Listed below are 12 lead-doped crystals with their substitution energy and distance to the site's neighbours. These are calculated values, obtained with SevenNet-0 in SevenNet.

```
crystal    crystal structure                                                               defect  substitution energy (eV)  mean distance to neighbours (Å)
Al2O3                    R3m                                           Pb-doped, cell of 35 atoms                     5.801                             2.25
GaIn2Sb3                P3m1                                           Pb-doped, cell of 24 atoms                     0.471                             2.99
GaAlN2                  C222  Pb-doped, −0.5% biaxial strain in the (110) plane, cell of 32 atoms                     5.792                             2.19
ZnSe                wurtzite                                           Pb-doped, cell of 36 atoms                     1.220                             2.83
AlInO3                   R32                                           Pb-doped, cell of 40 atoms                     2.372                             2.30
GaInSe2                    –                                    Pb-doped, sheet, cell of 36 atoms                     0.570                             2.79
TiNbInC                P-6m2                                           Pb-doped, cell of 32 atoms                     0.676                             3.13
HfTaMoSi6                 P2                                           Pb-doped, cell of 36 atoms                     4.132                             2.91
InGaZnO4                 R3m                                           Pb-doped, cell of 28 atoms                     3.615                             2.20
AlInP2                   R3m                                           Pb-doped, cell of 28 atoms                     1.180                             2.66
AlGa5N6                 P3m1                                           Pb-doped, cell of 48 atoms                     3.894                             2.19
TaNbWP3                 P3m1                                           Pb-doped, cell of 24 atoms                     3.515                             2.77
```

The 5 crystals that contain aluminium have a mean distance to the site's neighbours of 2.32 Å, the others one of 2.80 Å. The substitution energy and the distance to the site's neighbours tend to move in opposite directions: crystals with a higher substitution energy mostly show a smaller distance to the site's neighbours. An exception can be seen in Pb-doped HfTaMoSi6, whose substitution energy (4.132 eV) is higher than that of Pb-doped AlInO3 (2.372 eV), while its distance to the site's neighbours (2.91 Å) is larger than that of Pb-doped AlInO3 (2.30 Å). Likewise, Pb-doped Al2O3 has a higher substitution energy than Pb-doped AlGa5N6, at 5.801 eV against 3.894 eV, but a larger distance to the site's neighbours, at 2.25 Å against 2.19 Å. The defect energies are for neutral defects, with atoms exchanged with the pure elements.